**Films that contain hafnium: work function, density of states near the Fermi level, mean nearest-neighbour distance and surface energy**

The table lists the work function, density of states near the Fermi level, mean nearest-neighbour distance and surface energy of 6 films that contain hafnium, calculated with r2SCAN+SOC in the unnamed code.

| crystal | crystal structure | film | work function (eV) | DOS within 0.2 eV of the Fermi level (states/eV per atom) | mean nearest-neighbour distance (Å) | surface energy (J/m²) |
|---|---|---|---|---|---|---|
| HfC(001) | rock salt | 9.3 Å | 3.92 | 0.13 | 2.2704 | 1.899 |
| HfTa2C3(001) | I4/mmm | 13.5 Å | 3.60 | 0.30 | 2.1922 | 1.746 |
| Hf2In5(100) | P4/mbm | 5.1 Å | 4.27 | 0.65 | 3.0317 | 1.055 |
| Hf2TiCN2(001) | I4/mmm | 20.6 Å | 2.26 | 0.26 | 2.1892 | 1.152 |
| HfTi4N4(001) | I4/m | 6.3 Å | 2.59 | 0.37 | 2.0566 | 1.584 |
| ZrHfC2(110) | P4/mmm | 7.0 Å | 3.73 | 0.15 | 2.2735 | 1.821 |

The mean nearest-neighbour distance is largest for Hf2In5(100) (3.0317 Å) and smallest for HfTi4N4(001) (2.0566 Å). Crystals with a larger work function mostly have a larger mean nearest-neighbour distance. HfC(001) runs against this: its work function is larger than that of ZrHfC2(110) (3.92 eV against 3.73 eV), but its mean nearest-neighbour distance is smaller (2.2704 Å against 2.2735 Å).